## Table of formation energy and density across crystals that contain gallium

This memo covers 15 crystals that contain gallium. Their formation energy and density come from PBE calculations run in VASP and are given in the table that follows. The mean atomic mass in the table is not a calculated result. It follows directly from the formula.

```
crystal             formation energy (eV/atom)  density (g/cm³)  mean atomic mass (u)
Al2GaBr9 (P-3m1)                       -0.7434            3.463                  70.2
Al2Ga2AsP3 (R3m)                       -0.4941            3.483                  45.2
Al3Ga4Sb3As4 (R3m)                     -0.2662            4.603                  73.2
AlGa2InAs4 (Pm)                        -0.3352            4.799                  72.6
AlGa4SbAs4 (Imm2)                      -0.3165            4.853                  72.7
AlGa2InSb4 (P3m1)                      -0.1223            5.035                  96.0
Li4GaTl3Se8 (R3m)                      -0.6393            5.144                  83.9
Ga3SbAs2 (I-4m2)                       -0.2580            5.160                  80.1
LuAl2GaO6 (Cm)                         -2.8381            5.717                  39.5
InGaZnO4 (R3m)                         -1.6378            6.114                  44.8
Ga5Bi3P2 (Imm2)                        -0.0851            6.198                 103.8
AlGa3Bi3P (Cm)                         -0.0365            6.213                 111.8
TiGa2 (I4/mmm)                         -0.2064            6.269                  62.4
LuGaO3 (R32)                           -2.5642            8.180                  58.5
GaInCu2Pd2 (P-6m2)                     -0.2802            9.587                  87.4
```

The table shows a positive tendency between formation energy and mean atomic mass. A higher formation energy mostly comes with a higher mean atomic mass. TiGa2 and Li4GaTl3Se8 go against this tendency. The formation energy of TiGa2 (-0.2064 eV/atom) is higher than that of Li4GaTl3Se8 (-0.6393 eV/atom), yet its mean atomic mass (62.4 u) is lower than the mean atomic mass of Li4GaTl3Se8 (83.9 u).